Electron affinity and band gap in films that contain lithium

This table covers 6 films that contain lithium. Its columns give the electron affinity and band gap. The numbers come from LDA calculations run in VASP. All structures had been relaxed in advance. That relaxation used r2SCAN, a different method.

| crystal | crystal structure | film | electron affinity (eV) | band gap (eV) |
|---|---|---|---|---|
| Li2S(11-20) | P6_3/mmc | 5.8 Å | 2.3 | 2.86 |
| Li2CN2(100) | I4/mmm | 7.3 Å | 1.6 | 3.58 |
| LiGaSe2(110) | I-42d | 10.4 Å | 4.0 | 2.22 |
| LiAgCl2(10-10) | R-3m | 7.5 Å | 4.5 | 2.11 |
| Na5LiC6(010) | Imm2 | 12.1 Å | 1.6 | 3.30 |
| Li2VO2F(110) | C2/m | 7.9 Å | 3.1 | 0.44 |

There is a tendency in the table. Crystals with a larger band gap generally show a smaller electron affinity. It holds for most crystals, but not necessarily for all. Take LiGaSe2(110) and Li2VO2F(110) as a counterexample. Their band gap values are 2.22 eV and 0.44 eV. Their electron affinity values are 4.0 eV and 3.1 eV. So LiGaSe2(110) has the larger band gap, but its electron affinity is larger.